**Band gaps of crystals that contain oxygen**

The table lists band gaps for 12 crystals that contain oxygen, calculated with LDA in GPAW. The crystal structures were relaxed beforehand with PBE. The mean atomic mass is not a calculated result. It follows directly from the chemical formula.

| crystal | band gap (eV) | mean atomic mass (u) |
|---|---|---|
| MgHfSi2O7 (C2) | 4.642 | 34 |
| BaNaSnBiO6 (F-43m) | 0.000 | 58 |
| HfWO4 (I-4m2) | 0.000 | 71 |
| SiO2 (P6_322) | 6.234 | 20 |
| PbZrO3 (Amm2) | 2.556 | 69 |
| Ta2ZnO6 (P4_2/mnm) | 2.682 | 58 |
| SiGeO4 (Pnc2) | 2.831 | 27 |
| Ti2GeO6 (C2) | 3.531 | 29 |
| SiO2 (C222_1) | 6.150 | 20 |
| HfSiGeO6 (P2) | 4.130 | 42 |
| ZrGeO3 (Amm2) | 2.442 | 42 |
| KAlMo2O8 (P-3m1) | 3.791 | 32 |

A higher mean atomic mass is mostly accompanied by a smaller band gap. MgHfSi2O7 and SiGeO4 deviate from this tendency. MgHfSi2O7 has the higher mean atomic mass of the two (34 u against 27 u), yet its band gap is larger than that of SiGeO4 (4.642 eV against 2.831 eV).

Another exception occurs for Ta2ZnO6 relative to ZrGeO3. Mean atomic mass: 58 u for Ta2ZnO6, 42 u for ZrGeO3, so the mean atomic mass of Ta2ZnO6 is higher. Band gap: 2.682 eV for Ta2ZnO6, 2.442 eV for ZrGeO3, so the band gap of Ta2ZnO6 is larger. The 5 crystals that contain silicon have a mean band gap of 4.797 eV. The others have a mean of 2.143 eV.